Calculations with r2SCAN, carried out in the unnamed plane-wave code, give the density of states near the Fermi level, work function and net spin moment per atom of the 18 films with (010) faces listed below. All calculations start from structures relaxed earlier with PBE.

| crystal | crystal structure | film | DOS within 0.2 eV of the Fermi level (states/eV per atom) | work function (eV) | net moment per atom (μB) |
|---|---|---|---|---|---|
| MnFe6Co(010) | – | 8 Å, Mn at the surface | 0.761 | 4.779 | 2.8 |
| MnFe2Co(010) | Imm2 | 8.1 Å | 0.802 | 4.766 | 2.7 |
| Fe5Co(010) | Cmmm | 6.0 Å | 0.784 | 4.892 | 2.6 |
| Fe3Co(010) | Cmmm | 4.0 Å | 0.725 | 4.812 | 2.6 |
| Fe6CoCu(010) | – | 8 Å, Cu at the surface | 0.637 | 4.750 | 2.3 |
| GdScSi2(010) | Amm2 | 8.3 Å | 0.618 | 3.485 | 2.1 |
| Fe3CoNiPt(010) | Amm2 | 7.4 Å | 0.858 | 4.648 | 2.0 |
| MnCuAs(010) | Pnma | 3.7 Å | 0.494 | 4.000 | 1.6 |
| CrSb2(010) | Pnnm | 3.4 Å | 0.658 | 4.778 | 1.5 |
| CaEuSb4(010) | – | 9 Å, Eu at the surface | 0.565 | 3.703 | 1.1 |
| MnZnPd4(010) | P2_1/m | 8.3 Å | 0.288 | 4.524 | 0.8 |
| Mn2WB4(010) | Immm | 6.2 Å | 0.312 | 4.992 | 0.7 |
| Na2CoRuO4(010) | C2/m | 7.6 Å | 0.192 | 3.319 | 0.6 |
| VNi2Pd2Si2Ge(010) | – | 12 Å, V at the surface | 0.470 | 3.866 | 0.4 |
| TiRuO4(010) | Cmmm | 6.7 Å | 0.062 | 5.803 | 0.3 |
| Li2CrO3(010) | Cc | 12.7 Å | 0.268 | 5.338 | 0.3 |
| TiVO4(010) | Cmmm | 13.1 Å | 0.292 | 5.771 | 0.2 |
| Mg3Zn4Cu2O9(010) | – | 15 Å, Cu at the surface | 0.094 | 5.638 | 0.1 |

On the whole, a larger net spin moment per atom goes with a higher density of states near the Fermi level in this table. For Fe3Co(010) and Fe3CoNiPt(010) the tendency does not hold. With 2.6 μB, the net spin moment per atom of Fe3Co(010) is larger than the 2.0 μB of Fe3CoNiPt(010), yet its density of states near the Fermi level, 0.725 states/eV per atom, is lower than 0.858 states/eV per atom. MnFe6Co(010) has the largest net spin moment per atom in the table, 2.8 μB, and Mg3Zn4Cu2O9(010) the smallest net spin moment per atom, 0.1 μB.